Listed below are 8 crystals of space group R32 that contain oxygen together with their band gap, volume per atom and density, as obtained from calculations with PBEsol in the unnamed plane-wave code.

| crystal | band gap (eV) | volume per atom (Å³) | density (g/cm³) |
|---|---|---|---|
| CsBe2BO3F2 | 6.0 | 13.5 | 3.4 |
| LaLuIn2O6 | 2.7 | 13.4 | 7.9 |
| BaSc2NbO6 | 0.0 | 13.0 | 5.3 |
| CdSnO3 | 0.5 | 12.9 | 7.2 |
| YScO3 | 4.4 | 12.9 | 4.7 |
| YAlO3 | 4.1 | 11.3 | 4.8 |
| LaAl2PbO6 | 0.0 | 10.8 | 7.6 |
| MgAl2SnO6 | 1.6 | 9.6 | 5.1 |

Of all crystals listed, LaLuIn2O6 shows the highest density (7.9 g/cm³). At the other end of the range stands CsBe2BO3F2, with 3.4 g/cm³. Crystals with a larger band gap tend to have a lower density, although the relation is not strict. Against this tendency, LaLuIn2O6 has a larger band gap than BaSc2NbO6 (2.7 eV and 0.0 eV) but a higher density (7.9 g/cm³ and 5.3 g/cm³).